Computed electron affinity, ionisation energy and band gap for films with (110) faces

Calculations with optB86b-vdW in VASP gave the electron affinity, ionisation energy and band gap of 6 films with (110) faces, which are listed in the table. Structure relaxation had been done earlier with PBEsol.

| crystal | crystal structure | film | electron affinity (eV) | ionisation energy (eV) | band gap (eV) |
|---|---|---|---|---|---|
| GaN(110) | zinc blende | 20.7 Å | 4.40 | 6.0 | 1.6 |
| GeSe2(110) | I-42d | 6.1 Å | 4.38 | 5.8 | 1.4 |
| AlSb(110) | zinc blende | 13.1 Å | 4.33 | 5.0 | 0.6 |
| InP(110) | zinc blende | 12.5 Å | 4.24 | 5.3 | 1.1 |
| InCuTe2(110) | I-42d | 8.7 Å | 4.08 | 4.9 | 0.8 |
| LiAsSe2(110) | C2/m | 10.9 Å | 4.69 | 5.2 | 0.5 |

Of all entries, GaN(110) gave the largest band gap (1.6 eV) and LiAsSe2(110) the smallest (0.5 eV). The ionisation energy mostly rose with the band gap across the table. An exception appeared between InCuTe2(110) and LiAsSe2(110). The band gap was 0.8 eV for InCuTe2(110) and 0.5 eV for LiAsSe2(110), but the ionisation energy was 4.9 eV and 5.2 eV, so the ionisation energy of InCuTe2(110) was lower.